The table lists the elastic constant C13, basal-plane Drude plasma energy and lattice parameter c of 10 crystals of the CdI2 type, calculated with PBEsol in VASP 6.6.1.

| crystal | C13 (GPa) | basal-plane Drude plasma energy (eV) | c (Å) |
|---|---|---|---|
| NbRe2 | 239 | 8.395 | 2.7322 |
| NbMo2 | 194 | 8.085 | 2.7607 |
| Ta2Nb | 160 | 7.117 | 2.8385 |
| Ta2C | 153 | 3.459 | 4.9244 |
| Cu2Ir | 137 | 6.955 | 6.2762 |
| Ag2O | 126 | 4.793 | 4.9667 |
| V2C | 111 | 2.439 | 4.4807 |
| Nb2B | 106 | 5.155 | 4.9812 |
| Ag2F | 91 | 5.468 | 5.7355 |
| PdTe2 | 48 | 5.883 | 5.0861 |

The lattice parameter c tends to be smaller where the elastic constant C13 is higher. Compare Cu2Ir and Nb2B: the elastic constant C13 is 137 GPa against 106 GPa, the lattice parameter c 6.2762 Å against 4.9812 Å, so Cu2Ir combines a higher elastic constant C13 with a lattice parameter c that is larger. Mean lattice parameter c: 3.3281 Å for the 4 crystals that contain niobium, 5.2449 Å for the rest. The lattice parameter c is largest for Cu2Ir (6.2762 Å) and smallest for NbRe2 (2.7322 Å).